### Crystals of space group P2/m and their density and formation energy

The table below lists density and formation energy for 9 crystals of space group P2/m. All values are calculated, using PBEsol in the unnamed code.

```
crystal    density (g/cm³)  formation energy (eV/atom)
Ta2Pd5Ir5            17.54                      −0.267
HfTaW2O8             10.21                      −2.385
In2Ag9Bi             10.60                      −0.016
LaLuF6                5.70                      −4.014
HfNbW2O8              9.15                      −2.389
LiVI2F                4.69                      −1.296
HfVW2O8               8.86                      −2.361
TaNb2C3              10.14                      −0.655
CuAuPd               14.04                      −0.057
```

- In2Ag9Bi has the highest formation energy, at −0.016 eV/atom. LaLuF6 has the lowest, at −4.014 eV/atom.
- Crystals with a higher density mostly have a higher formation energy as well. It's a tendency, not a rule.
- HfNbW2O8 and LiVI2F go against this. HfNbW2O8 has the higher density of the two (9.15 g/cm³ against 4.69 g/cm³), but its formation energy is lower: −2.389 eV/atom against −1.296 eV/atom.
- There is a further exception in Ta2Pd5Ir5 and In2Ag9Bi. Ta2Pd5Ir5 has the higher density (17.54 g/cm³ against 10.60 g/cm³), but its formation energy of −0.267 eV/atom is lower than the −0.016 eV/atom of In2Ag9Bi.
- Group the crystals by whether they contain hafnium. The 3 that do have a mean formation energy of −2.378 eV/atom. The others come to −1.051 eV/atom.